I calculated the density and lattice parameter a of 12 crystals of space group P2_13 with SevenNet-0 in SevenNet, and the results are in the table below.

```
crystal  density (g/cm³)  a (Å)
IrSi              13.356  4.785
OsSi              13.162  4.794
AlPt              12.408  4.917
PtSi              12.236  4.948
PtBiTe            11.441  6.758
HfSO               8.136  5.697
PdSi               7.735  4.870
MoSi               7.039  4.891
CoSi               6.631  4.434
PdSeS              6.420  6.082
NiSi               6.276  4.512
ZrSeO              6.014  5.903
```

Of all the crystals here, PtBiTe has the largest lattice parameter a (6.758 Å), while CoSi has the smallest (4.434 Å). The lattice parameter a does not follow the density in any obvious pattern here.

If you separate the 7 crystals that contain silicon from the others, the mean lattice parameter a comes to 4.748 Å for them and 5.871 Å for the rest. The lattice parameter a rises steadily along the series NiSi 4.512 Å, PdSi 4.870 Å, PtSi 4.948 Å, in which one element descends its group of the periodic table.